The maximum atomic spin moment and density of states near the Fermi level of 6 crystals of three elements, calculated at the PBEsol level with SIESTA 5.4.2, are listed in the table. Structural relaxation was performed separately, using PBE, before the properties were computed. The mean atomic mass column is determined by the formula of each crystal, not by the calculations.

| crystal | structure | mean atomic mass (u) | max. spin moment of an atom (μB) | DOS within 0.2 eV of the Fermi level (states/eV per atom) |
|---|---|---|---|---|
| NaV2S4 | P2/m | 36.2 | 0.0 | 0.564 |
| V2SeS | P-6m2 | 53.2 | 1.9 | 0.721 |
| MnGaGe | P4/nmm | 65.8 | 2.2 | 0.558 |
| FeCoNi | P2/m | 57.8 | 2.6 | 0.813 |
| Fe2Co3Ni3 | P-4m2 | 58.1 | 2.8 | 0.793 |
| MnNi2Pt | Pmm2 | 91.9 | 3.4 | 0.961 |

With 3.4 μB, the maximum atomic spin moment of MnNi2Pt is the largest in the set. The smallest maximum atomic spin moment, 0.0 μB, is calculated for NaV2S4. Crystals with a larger maximum atomic spin moment tend to show a higher mean atomic mass as well. This tendency is not followed by FeCoNi and MnGaGe. Although the maximum atomic spin moment of FeCoNi is larger (2.6 μB against 2.2 μB), its mean atomic mass of 57.8 u is lower than the 65.8 u of MnGaGe. When the crystals are divided according to whether they contain nickel, mean maximum atomic spin moments of 2.9 μB (for the 3 that do) and 1.4 μB (for the others) are obtained.